This table gives calculated values of the mean nearest-neighbour distance and density for 14 crystals of space group Pc. The calculations used PBE as implemented in SIESTA 5.4.2. The mean atomic mass requires no calculation beyond the formula, so it is not a computed result.

```
crystal     mean atomic mass (u)  mean nearest-neighbour distance (Å)  density (g/cm³)
Na2ZnSiO4                   25.4                                1.862            3.254
Mg2SiGeN4                   25.7                                1.882            3.665
NbVO4                       34.6                                1.945            5.125
ZrNbO4                      41.4                                2.081            5.948
Zn2GeSnN4                   47.3                                1.980            6.039
HfTiO4                      48.4                                1.924            7.253
HfVO4                       48.9                                1.911            7.519
TiWO4                       49.3                                2.013            7.944
HfMoO4                      56.4                                2.055            8.368
ReMoN2O2                    57.0                                2.020            9.321
HfWO4                       71.1                                2.060           10.527
AlGaSbAs                    73.3                                2.544            4.507
TaNbP2                      84.0                                2.539            8.721
MgCdHg2Te4                 131.0                                2.856            5.996
```

On the whole, the mean nearest-neighbour distance and the mean atomic mass rise together: where the mean nearest-neighbour distance is larger, the mean atomic mass is mostly higher too. ZrNbO4 and TiWO4 go against this tendency. The mean nearest-neighbour distance of ZrNbO4 is larger (2.081 Å against 2.013 Å), while its mean atomic mass is lower: 41.4 u against 49.3 u.